For 14 films with (10-10) faces we have calculated the band gap and electron affinity with r2SCAN, using GPAW, and the results are collected in the following table. Before these calculations were made, the structures were relaxed with PBEsol, a different method.

```
crystal           crystal structure                     film  band gap (eV)  electron affinity (eV)
Li2HfF6(10-10)                P-31m                   12.9 Å          8.356                   0.911
Li3N(10-10)                  P6/mmm                   12.5 Å          1.186                   1.641
SiC(10-10)                   P6_3mc         10.7 Å, H-capped          2.991                   2.218
AlN(10-10)                 wurtzite                   16.2 Å          3.288                   2.569
Sr2MgH5I(10-10)                   –    9 Å, I at the surface          2.595                   2.860
ZnTe(10-10)                       –   7 Å, Te at the surface          2.250                   3.147
ZnS(10-10)                 wurtzite                   13.1 Å          2.838                   3.381
AlGaCu2O4(10-10)              P-3m1                   12.6 Å          1.225                   3.747
Sn(10-10)                  P6_3/mmc          8.0 Å, H-capped          0.945                   3.751
AlP(10-10)                 wurtzite                   10.0 Å          2.152                   3.819
GaN(10-10)                 wurtzite                    8.3 Å          2.113                   3.822
Cd3TeSe2(10-10)                   –  11 Å, Te at the surface          1.114                   4.169
CdSe(10-10)                       –  11 Å, Se at the surface          1.559                   4.352
BP(10-10)                  wurtzite                    8.3 Å          0.862                   4.416
```

Of all the crystals in the table, Li2HfF6(10-10) has the largest band gap, 8.356 eV, and BP(10-10) the smallest, 0.862 eV. On the whole, the electron affinity is smaller where the band gap is larger. This is a tendency, not a strict law. Exceptions exist, and ZnS(10-10) and Li3N(10-10) provide one. Although ZnS(10-10) has the larger band gap of the two, 2.838 eV against 1.186 eV, its electron affinity of 3.381 eV is larger than that of Li3N(10-10), 1.641 eV. Another departure concerns CdSe(10-10) and Sn(10-10). Although CdSe(10-10) has the larger band gap of the two, 1.559 eV as opposed to 0.945 eV, it shows the larger electron affinity: 4.352 eV against 3.751 eV for Sn(10-10).